We calculate the distance to the site's neighbours and change in volume per atom of 16 point defects in crystals that contain boron. We use PBE and run the calculations in GPAW 26.7.0. The table below shows the results.

```
crystal,crystal structure,defect,mean distance to neighbours (Å),change in volume (%)
BPO4,I-4,"Si-doped, cell of 30 atoms",1.788,8.540
AlBAs2,P-4m2,12.5% Si,2.441,2.753
AgBS2,I-42d,12.5% Pb,2.761,2.217
Na3BP2,P2_1/c,"Se-doped, cell of 24 atoms",1.952,1.749
GaBP2,R3m,25% Cd,2.407,1.221
Ru2B3,P6_3/mmc,16.7% C,1.647,0.437
Fe2B,I4/mcm,25% C,2.156,0.155
MgAl3B8,P6/mmm,3.12% C,1.696,-0.244
TaZnB4,Pmmm,12.5% C,1.687,-0.515
Al2BAs3,P3m1,"Si-doped, cell of 24 atoms",2.005,-0.569
GaBAs2,P-4m2,25% Si,2.409,-0.649
InB3Sb2P2,Pm,25% Se,2.028,-0.761
WMoB4,P-6m2,16.7% V,2.313,-0.764
Nb3B4,Immm,"16.7% Cr, −2% biaxial strain in the (001) plane",2.413,-1.503
B2SeC,R3m,"P-doped, cell of 28 atoms",1.912,-2.236
Ti3SiB2,P6_3/mmc,25% N,2.150,-3.403
```

Ti3SiB2 with 25% N shows the smallest change in volume per atom, -3.403 %. Si-doped BPO4 shows the largest, 8.540 %. The change in volume per atom neither rises nor falls in any clear way with the distance to the site's neighbours here. The 4 crystals that contain phosphorus have a mean change in volume per atom of 2.687 %. The others have a mean of -0.360 %.